Crystals of three elements: longitudinal speed of sound and elastic constant C12

This table covers 15 crystals of three elements. For each crystal it gives the longitudinal speed of sound and elastic constant C12. The values come from calculations with PBE, run in VASP.

```
crystal          structure  longitudinal speed of sound (km/s)  C12 (GPa)
Co3IrSi4                R3                                 6.4      159.9
LuYO3                P-3m1                                 5.1      144.0
Ga2CO                 P3m1                                 6.1      126.1
Ti2PtMo            Heusler                                 5.5      118.2
BaRuO3    cubic perovskite                                 6.0       93.8
W3MoO12                R-3                                 7.2       70.4
GaInN2              P4/mmm                                 6.4       54.0
LaSb2As3             P-6m2                                 4.0       41.0
Ga2InP3               P3m1                                 5.4       39.7
In4SbP3              P-43m                                 4.2       39.5
AlIn2As3              P3m1                                 4.3       34.7
LiMg2Zn            Heusler                                 5.5       30.0
Ca3PI3               Pm-3m                                 3.9       11.3
K8SeS3               Pm-3m                                 4.0       10.1
Cs2SnBr6             Fm-3m                                 1.8        5.7
```

The highest elastic constant C12 belongs to Co3IrSi4. The lowest elastic constant C12 belongs to Cs2SnBr6. The table shows a tendency. The longitudinal speed of sound mostly grows with the elastic constant C12. LuYO3 and GaInN2 form an exception. LuYO3 has the higher elastic constant C12 of the two, with 144.0 GPa against 54.0 GPa. Its longitudinal speed of sound, however, is lower, with 5.1 km/s against 6.4 km/s. The mean elastic constant C12 is 108.6 GPa for the 4 crystals that contain oxygen. It is 49.5 GPa for all other crystals.